The table lists the mean nearest-neighbour distance, density and formation energy of 10 crystals of three elements, calculated with PBEsol in ABINIT.

```
crystal  structure  mean nearest-neighbour distance (Å)  density (g/cm³)  formation energy (eV/atom)
TiAgPt2     P4/mmm                                 2.77             14.8                       -0.50
ZrHfN2       P-6m2                                 2.26             10.7                       -1.92
Nb2CN        P-6m2                                 2.18              8.2                       -0.97
GaCuO2        R-3m                                 1.88              6.3                       -1.37
ZrGeO4        Cmmm                                 1.94              5.7                       -2.52
AlGaO3         R32                                 1.90              5.3                       -2.51
LiNbO3         R3c                                 1.92              4.7                       -2.64
Sr3SiS        Imma                                 2.91              3.3                       -0.99
LiAlO2      Pna2_1                                 1.82              2.7                       -2.77
TiSi2O6         C2                                 1.64              2.5                       -2.91
```

- No crystal in the table exceeds the density of TiAgPt2, which is 14.8 g/cm³, and none falls below that of TiSi2O6, which is 2.5 g/cm³.
- With some exceptions, the crystals with higher formation energies are also those with higher densities.
- Compare Sr3SiS (formation energy -0.99 eV/atom, density 3.3 g/cm³) with ZrGeO4 (formation energy -2.52 eV/atom, density 5.7 g/cm³). The formation energy is higher for Sr3SiS, but the density is lower, contrary to the tendency.
- The 6 crystals that contain oxygen have a mean density of 4.5 g/cm³. For the others the mean is 9.2 g/cm³.